Table of band gaps for crystals that contain gallium

The band gaps of 7 crystals that contain gallium are given below. These values come from calculations with PBE0 in PySCF 2.15.1. The geometries used here come from an earlier relaxation with r2SCAN. The mean atomic mass is not a calculated result. It follows directly from the chemical formula.

| crystal | structure | band gap (eV) | mean atomic mass (u) |
|---|---|---|---|
| Ga2In2SbAsP2 | Pm | 1.2 | 78.5 |
| GaInAs2 | P3m1 | 1.0 | 83.6 |
| GaB2As3 | P3m1 | 1.6 | 52.7 |
| GaP | zinc blende | 3.0 | 50.3 |
| AlGaInAs3 | P3m1 | 1.5 | 72.7 |
| GaInN2 | Pmc2_1 | 2.1 | 53.1 |
| AlGaCu2O4 | P-3m1 | 3.2 | 36.0 |

Look at the column for the band gap. Its largest entry, 3.2 eV, is that of AlGaCu2O4. Its smallest entry, 1.0 eV, is that of GaInAs2. The mean atomic mass and the band gap are roughly opposed here. A higher mean atomic mass generally comes with a smaller band gap. An example against the trend is GaInN2 compared with GaB2As3. With 53.1 u against 52.7 u, GaInN2 has the higher mean atomic mass. Its band gap, however, is larger: 2.1 eV against 1.6 eV. Split the table into two groups. The 4 crystals that contain arsenic have a mean band gap of 1.3 eV. The others have a mean of 2.8 eV.